### Crystals that contain titanium compared by elastic constant C44 and shear modulus

None of the numbers in this table were measured. They are the elastic constant C44 and shear modulus of 17 crystals that contain titanium, computed with rev-vdW-DF2 in CP2K.

\begin{tabular}{lrr}
\hline
crystal & C44 (GPa) & shear modulus (GPa) \\
\hline
TiB2 (P6/mmm) & 261.6 & 259.3 \\
TiNbCN (P4/mmm) & 164.9 & 195.2 \\
HfTiN2 (P4/mmm) & 141.3 & 176.7 \\
ZrTiC2 (P4/mmm) & 157.3 & 169.0 \\
TiNbN2 (P4/mmm) & 122.0 & 164.3 \\
TiOs (CsCl type) & 125.9 & 139.3 \\
TiMoN2 (P4/mmm) & 92.0 & 122.7 \\
TiAlC2 (P4/mmm) & 86.5 & 110.4 \\
Ti3InC (Pm-3m) & 79.1 & 90.1 \\
TiSiC2 (P-6m2) & 81.0 & 56.9 \\
Ti2Si (R-3m) & 85.6 & 33.9 \\
TiS2 (CdI2 type) & 16.3 & 31.3 \\
TiSeS (P3m1) & 14.0 & 25.9 \\
TiSe2 (CdI2 type) & 15.5 & 25.1 \\
TiSeS (P-3m1) & 5.8 & 18.9 \\
Ti2Se3S (P3m1) & 5.0 & 17.6 \\
Hf3TiTe8 (R-3m) & 6.0 & 14.6 \\
\hline
\end{tabular}

The shear modulus ranges from 14.6 GPa for Hf3TiTe8 up to 259.3 GPa for TiB2. There is a general tendency in the table for a higher elastic constant C44 to go along with a higher shear modulus.

One exception is Ti2Si. Its elastic constant C44 of 85.6 GPa is higher than the 79.1 GPa of Ti3InC, but its shear modulus, at 33.9 GPa, is lower than that of Ti3InC, at 90.1 GPa. If we separate the 4 crystals that contain selenium from the rest, the mean shear modulus comes to 21.9 GPa for that group and 120.3 GPa for the others.